# Calculated transverse speed of sound, maximum zone-centre phonon frequency without LO shift and elastic constant C11 for crystals that contain potassium

This data set lists the transverse speed of sound, maximum zone-centre phonon frequency without LO shift and elastic constant C11 of 11 crystals that contain potassium, all calculated with SevenNet-0 in SevenNet.

```
crystal	transverse speed of sound (km/s)	max. phonon at Γ, no LO shift (cm⁻¹)	C11 (GPa)
K2NbVO6 (P4/mmm)	4.85	789.2	337.37
KYHf2O6 (P4/mmm)	3.42	794.3	305.99
KLaZr2O6 (P4/mmm)	3.87	742.6	283.01
KSrTi2O6 (P4/mmm)	4.24	700.0	261.29
KAsO2 (R-3m)	3.18	366.5	179.39
KP2 (cubic Laves)	3.02	207.7	123.69
KLiNb2Se4 (P-3m1)	2.25	275.7	120.00
KYF4 (R-3m)	2.78	426.7	96.94
KInPd (half-Heusler)	1.44	146.8	59.76
KBa4P3O (I4/mcm)	1.76	382.2	54.57
K2CdH4 (I4/mmm)	2.12	1175.6	33.31
```

In most cases, a crystal whose elastic constant C11 is higher also has a transverse speed of sound that is higher, although there are exceptions. Not every pair follows the trend. KYHf2O6, whose elastic constant C11 is higher than that of KSrTi2O6 (305.99 GPa versus 261.29 GPa), has a transverse speed of sound of 3.42 km/s, which is lower than the 4.24 km/s found for KSrTi2O6. A further exception is KInPd compared with K2CdH4: KInPd has the higher elastic constant C11 (59.76 GPa against 33.31 GPa), yet its transverse speed of sound of 1.44 km/s is lower than the 2.12 km/s found for K2CdH4. The highest transverse speed of sound in the table belongs to K2NbVO6, at 4.85 km/s. The lowest belongs to KInPd, at 1.44 km/s. Averaged over the 6 crystals that contain oxygen, the transverse speed of sound is 3.55 km/s. For the remaining crystals the mean is 2.32 km/s.